Comparison of band gaps across crystals that contain bismuth

The table below lists the band gaps of 10 crystals that contain bismuth, as calculated with LDA in FLEUR. All structures used here had been relaxed beforehand, with rev-vdW-DF2. The mean atomic mass is not a result of the calculations but follows directly from the chemical formula. The band gaps from LDA are, as a rule, smaller than measured band gaps.

| crystal | mean atomic mass (u) | band gap (eV) |
|---|---|---|
| Bi4Se3 (R-3m) | 153 | 0.0 |
| GeBi2Te4 (R-3m) | 143 | 0.5 |
| GeBi3SbTe7 (P3m1) | 143 | 0.3 |
| GeBi2Sb2Te7 (P3m1) | 136 | 0.2 |
| HgBiS2 (P3m1) | 118 | 0.0 |
| GeBi2P2I2 (R-3m) | 115 | 0.1 |
| GeBi3SbSe7 (P3m1) | 115 | 0.2 |
| In2GeBi2Se7 (P-3m1) | 106 | 0.0 |
| GeBi3SbS7 (P3m1) | 87 | 0.4 |
| Mn2BiP2 (P6_3/mmc) | 76 | 0.0 |

Along GeBi3SbS7 0.4 eV, GeBi3SbSe7 0.2 eV, GeBi3SbTe7 0.3 eV, where one element moves down its group while the rest is kept fixed, the band gap rises at some steps and falls at others. The band gap and the mean atomic mass appear to vary independently of each other in this set. For the 7 crystals that contain germanium, the band gap averages 0.2 eV. The remaining crystals average 0.0 eV.